## Films that contain calcium: surface energy and mean nearest-neighbour distance

For 7 films that contain calcium, we calculated the surface energy and mean nearest-neighbour distance. The calculations used SevenNet-l3i5 and were carried out in SevenNet.

```
crystal           crystal structure    film  surface energy (J/m²)  mean nearest-neighbour distance (Å)
Ca2MgPdPt(100)                 Imm2   6.5 Å                  0.772                                2.746
Ca3Cu2Cl2O4(101)             I4/mmm   3.8 Å                  0.670                                2.213
Ca3Al2GaSb(100)                Imm2   6.5 Å                  0.581                                2.838
Ca3BN3(110)                  P4/mmm   5.1 Å                  0.532                                1.890
SrCaGe(001)                    Pnma   4.6 Å                  0.313                                3.016
SrCaPBr(110)                 P4/mmm  12.3 Å                  0.278                                2.940
CaCdS2O8(010)                  Amm2  10.4 Å                  0.190                                1.631
```

Of all the crystals here, Ca2MgPdPt(100) has the highest surface energy, at 0.772 J/m². CaCdS2O8(010) has the lowest, at 0.190 J/m². In this table, the mean nearest-neighbour distance and the surface energy show no clear relation.